## Computed energy above the bulk, band gap and net spin moment per atom for a set of sheets that contain chromium

In the table, 7 sheets that contain chromium are listed together with their energy above the bulk, band gap and net spin moment per atom, obtained from LDA calculations performed in CP2K 2026.2.

```
crystal	form	energy above the bulk (J/m²)	band gap (eV)	net moment per atom (μB)
CrBr3	2 layers	0.1	1.3	0.750
CrGeTe3	single layer	0.2	0.3	0.600
CrGaS2Br2	single layer	0.2	0.3	0.500
CrBrO	2 layers	0.2	0.3	1.000
CrSBr	2 layers	0.2	0.2	1.000
CrPSe4	2 layers	0.2	0.0	0.484
CrTe2	single layer	0.4	0.0	0.789
```

When the net spin moment per atom is compared with the energy above the bulk across the table, no systematic trend emerges. A mean net spin moment per atom of 0.812 μB is obtained for the 4 crystals that contain bromine, compared with 0.624 μB for the others.